### Worked example: mean nearest-neighbour distance and surface energy of films that contain copper

A table of 8 films that contain copper is given below, with the mean nearest-neighbour distance and surface energy of each. These quantities were computed with PBE, and GPAW 26.7.0 was used for the calculations.

| crystal | crystal structure | film | mean nearest-neighbour distance (Å) | surface energy (J/m²) |
|---|---|---|---|---|
| CoCu(100) | C2/m | 4.1 Å | 2.4287 | 1.567 |
| CuAgF4(001) | P2_1/c | 8.6 Å | 1.9098 | 0.113 |
| TiCu(11-20) | WC type | 8.1 Å | 2.4870 | 1.505 |
| InCu3O2(100) | P2 | 4.6 Å | 1.9314 | 0.380 |
| Cu2AgSn(010) | P2_1/m | 9.0 Å | 2.6749 | 0.694 |
| CuP2(001) | P2_1/c | 3.5 Å | 2.2013 | 0.787 |
| TiCu4S4(001) | I-42m | 5.3 Å | 2.2224 | 0.312 |
| LiCu2P2(100) | I4/mmm | 3.9 Å | 2.2769 | 0.655 |

The highest surface energy in the table is found for CoCu(100) (1.567 J/m²), and the lowest surface energy for CuAgF4(001) (0.113 J/m²). A higher surface energy mostly goes with a larger mean nearest-neighbour distance in this table, but not in every case.

The trend does not hold everywhere. Compared with Cu2AgSn(010), CoCu(100) has a higher surface energy (1.567 J/m² against 0.694 J/m²), but its mean nearest-neighbour distance is smaller (2.4287 Å against 2.6749 Å). A further exception is found for CuP2(001) and LiCu2P2(100). The higher surface energy is held by CuP2(001) (0.787 J/m² against 0.655 J/m²), yet its mean nearest-neighbour distance is smaller: 2.2013 Å compared with 2.2769 Å for LiCu2P2(100).